### The estimated Vickers hardness and Poisson's ratio of crystals of space group Pmm2

Below are 12 crystals of space group Pmm2 with their estimated Vickers hardness and Poisson's ratio, each calculated with PET-OMat-S using UPET 0.3.1.

```
crystal       estimated Vickers hardness (GPa)  Poisson's ratio
Al5GaAs5P                                    6           0.2510
Al8SbAs7                                     6           0.2548
Al8As7P                                      6           0.2555
Al6Sb3AsP2                                   5           0.2584
GaInAsP                                      5           0.2613
AlGaIn2SbAs3                                 4           0.2651
AlIn5As6                                     4           0.2703
Ga2In2Sb3As                                  3           0.2705
AlInSbAs                                     4           0.2730
AlGaIn2Sb4                                   3           0.2745
In6Sb5P                                      3           0.2842
Ga5BSb5As                                    4           0.2973
```

- On the whole, a higher estimated Vickers hardness goes with a lower Poisson's ratio, but not in every case.
- The trend does not hold for Ga5BSb5As and Ga2In2Sb3As. With 4 GPa against 3 GPa, Ga5BSb5As has the higher estimated Vickers hardness, and still its Poisson's ratio, at 0.2973, is higher than that of Ga2In2Sb3As, at 0.2705.
- If we split the table, the 8 crystals that contain aluminium come to a mean Poisson's ratio of 0.2628, compared with 0.2783 for the remaining ones.
- The Poisson's ratio is highest for Ga5BSb5As, with 0.2973, and lowest for Al5GaAs5P, with 0.2510.

These calculations do not settle whether each crystal can be made. A few of them have so far been described only on paper.